Given below: bulk modulus, mean nearest-neighbour distance, formation energy and Poisson's ratio of 9 crystals of three elements. All values were calculated with GAM, using VASP.

| crystal | bulk modulus (GPa) | mean nearest-neighbour distance (Å) | formation energy (eV/atom) | Poisson's ratio |
|---|---|---|---|---|
| Mg6Se5S (C2/m) | 55 | 2.704 | -0.73 | 0.230 |
| Al2CoNi (Heusler) | 151 | 2.489 | -0.56 | 0.234 |
| NbAl3Ni2 (P4/mmm) | 156 | 2.551 | -0.56 | 0.251 |
| TaAl3Ni2 (P4/mmm) | 160 | 2.552 | -0.53 | 0.252 |
| NiPt2Sn (P4/mmm) | 167 | 2.800 | -0.48 | 0.275 |
| Mg4Se3S (P-43m) | 44 | 2.536 | -0.87 | 0.308 |
| Al2NiAg (Heusler) | 125 | 2.650 | -0.19 | 0.324 |
| SrRhAs (P6_3/mmc) | 61 | 2.765 | -0.47 | 0.328 |
| Be3CuS4 (P-43m) | 81 | 2.159 | -0.30 | 0.348 |

Formation energy and Poisson's ratio mostly rise together: a higher formation energy usually means a higher Poisson's ratio. Counterexample: Al2CoNi and Mg4Se3S. Formation energy: -0.56 eV/atom and -0.87 eV/atom. Poisson's ratio: 0.234 and 0.308. So Al2CoNi has the higher formation energy and yet the lower Poisson's ratio. Poisson's ratio: maximum 0.348 (Be3CuS4), minimum 0.230 (Mg6Se5S).